For 10 point defects in crystals that contain tin, the table gives the maximum gap near the Fermi level and maximum atomic spin moment as calculated in VASP at the revTPSS level. All structures had been relaxed beforehand with r2SCAN.

```json
[
  {"crystal": "SnSe2O6", "crystal structure": "Pa-3", "defect": "Al-doped, cell of 36 atoms", "max. gap near the Fermi level (eV)": 3.4, "max. spin moment of an atom (μB)": 0.09},
  {"crystal": "CaSnO3", "crystal structure": "R-3", "defect": "12.5% Ga", "max. gap near the Fermi level (eV)": 3.2, "max. spin moment of an atom (μB)": 0.10},
  {"crystal": "SrSnO3", "crystal structure": "R-3", "defect": "In-doped, cell of 30 atoms", "max. gap near the Fermi level (eV)": 2.8, "max. spin moment of an atom (μB)": 0.14},
  {"crystal": "GeSnO4", "crystal structure": "I-4m2", "defect": "In-doped, cell of 30 atoms", "max. gap near the Fermi level (eV)": 1.4, "max. spin moment of an atom (μB)": 0.14},
  {"crystal": "Mg2SiSnO6", "crystal structure": "R3", "defect": "B-doped, cell of 40 atoms", "max. gap near the Fermi level (eV)": 3.2, "max. spin moment of an atom (μB)": 0.21},
  {"crystal": "SnSiO4", "crystal structure": "P2_1", "defect": "Ga-doped, cell of 24 atoms", "max. gap near the Fermi level (eV)": 2.4, "max. spin moment of an atom (μB)": 0.41},
  {"crystal": "Mg4SiSnO8", "crystal structure": "F-43m", "defect": "Mg vacancy, cell of 27 atoms", "max. gap near the Fermi level (eV)": 2.5, "max. spin moment of an atom (μB)": 0.41},
  {"crystal": "MgZnSn4O10", "crystal structure": "Amm2", "defect": "10% N", "max. gap near the Fermi level (eV)": 0.7, "max. spin moment of an atom (μB)": 0.52},
  {"crystal": "ZnSnP2", "crystal structure": "I-42d", "defect": "Nb-doped, cell of 32 atoms", "max. gap near the Fermi level (eV)": 0.4, "max. spin moment of an atom (μB)": 0.72},
  {"crystal": "Si3Ge2SnN8", "crystal structure": "Pm", "defect": "Ge vacancy (site 2 of 2), cell of 27 atoms", "max. gap near the Fermi level (eV)": 1.2, "max. spin moment of an atom (μB)": 0.89}
]
```

The maximum gap near the Fermi level ranges from 0.4 eV for Nb-doped ZnSnP2 to 3.4 eV for Al-doped SnSe2O6. Crystals with a larger maximum gap near the Fermi level mostly have a smaller maximum atomic spin moment. The Mg vacancy in Mg4SiSnO8 and In-doped GeSnO4 go against this tendency. The Mg vacancy in Mg4SiSnO8 has the larger maximum gap near the Fermi level (2.5 eV against 1.4 eV), yet its maximum atomic spin moment is larger: 0.41 μB against 0.14 μB.